The table below lists the gap between filled and empty levels and outward shift of the neighbours of 13 point defects in crystals that contain beryllium. All values were calculated with PBEsol in VASP.

```
crystal     crystal structure                                                                         defect  gap between filled and empty levels (eV)  mean outward shift of neighbours (Å)
Na2Be3S4                P-6m2                                      S vacancy (3-fold site), cell of 26 atoms                                       1.8                                 −0.24
BeO                  P4_2/mnm                                                   Be vacancy, cell of 31 atoms                                       0.0                                  0.14
NaBeSb               P6_3/mmc  Sb-on-Be antisite, −1.6% biaxial strain in the (0001) plane, cell of 24 atoms                                       0.0                                  0.20
BeSe              zinc blende                                                   Se vacancy, cell of 31 atoms                                       2.0                                 −0.20
Zn3BeS4                   R3m                                            Zn-on-Be antisite, cell of 32 atoms                                       2.5                                  0.14
MgBe2As2                P-3m1                                                   Be vacancy, cell of 44 atoms                                       0.0                                  0.02
Be5SO4                    R3m                                      O vacancy (site 3 of 4), cell of 39 atoms                                       0.7                                  0.01
ZnBe2CdO4                  Pm                                            Zn-on-Cd antisite, cell of 32 atoms                                       1.5                                 −0.16
Be3CdSe3S                 R3m                                             Cd-on-S antisite, cell of 32 atoms                                       0.3                                  0.35
Zn2BeCd3S6               P3m1                              Zn-on-Cd antisite (site 2 of 3), cell of 36 atoms                                       1.4                                 −0.16
K2Be2AsP                P-6m2                                     Be vacancy (next to 3 P), cell of 23 atoms                                       0.0                                  0.19
BeCdSeS                  Pmm2                                                    S vacancy, cell of 31 atoms                                       1.9                                  0.52
BeCdSn2As4              I-42m                                                   Sn vacancy, cell of 31 atoms                                       0.0                                 −0.38
```

The values of the outward shift of the neighbours span the interval between −0.38 Å, found for the Sn vacancy in BeCdSn2As4, and 0.52 Å, found for the S vacancy in BeCdSeS. No evident connection between the outward shift of the neighbours and the gap between filled and empty levels can be discerned in these data. On average, the outward shift of the neighbours is 0.22 Å for the 3 crystals that contain selenium and −0.02 Å for the others.